I calculated the band gap and mean nearest-neighbour distance of 10 crystals of space group Cm that contain selenium with PBEsol, using VASP, and put the results in the table below. The mean atomic mass column comes straight from the chemical formula, not from the calculations.

| crystal | band gap (eV) | mean nearest-neighbour distance (Å) | mean atomic mass (u) |
|---|---|---|---|
| Li2Ga2Se3S | 0.000 | 2.35 | 52.79 |
| GaAgSe2 | 0.000 | 2.44 | 83.88 |
| Cd3Pb9Te6SeS5 | 0.494 | 2.97 | 133.62 |
| In3Ag3Te5Se | 0.000 | 2.85 | 115.42 |
| Ge2BiSbTeSe4 | 0.000 | 2.67 | 102.16 |
| Cd7Te3Se3S | 0.000 | 2.76 | 102.76 |
| Ge2Bi2Te3Se2 | 0.195 | 2.76 | 122.66 |
| Ag4TeSeS4 | 0.000 | 2.61 | 76.63 |
| Nb5TeSeS2 | 0.000 | 2.55 | 81.69 |
| GaTlTeSe | 0.000 | 2.64 | 120.17 |

As a rough trend, the entries with a higher mean atomic mass also have a larger mean nearest-neighbour distance. It doesn't hold for every pair. For GaAgSe2 I get a mean atomic mass of 83.88 u and a mean nearest-neighbour distance of 2.44 Å, for Ag4TeSeS4 a mean atomic mass of 76.63 u and a mean nearest-neighbour distance of 2.61 Å, so GaAgSe2 has the higher mean atomic mass but its mean nearest-neighbour distance is smaller.